This table holds calculated lattice parameter c, mean nearest-neighbour distance and density for 6 crystals with the hcp structure. The method was r2SCAN+rVV10, and the program was the unnamed code.

| crystal | c (Å) | mean nearest-neighbour distance (Å) | density (g/cm³) |
|---|---|---|---|
| Y | 5.67 | 3.54 | 4.5 |
| Pt | 4.73 | 2.73 | 21.3 |
| Pd | 4.60 | 2.72 | 12.0 |
| Rh | 4.33 | 2.67 | 12.5 |
| Ru | 4.26 | 2.64 | 12.5 |
| Ni | 4.06 | 2.43 | 9.4 |

At the ends of the mean nearest-neighbour distance range stand Ni, with 2.43 Å, and Y, with 3.54 Å. The two orders, by mean nearest-neighbour distance and by lattice parameter c, match entry for entry.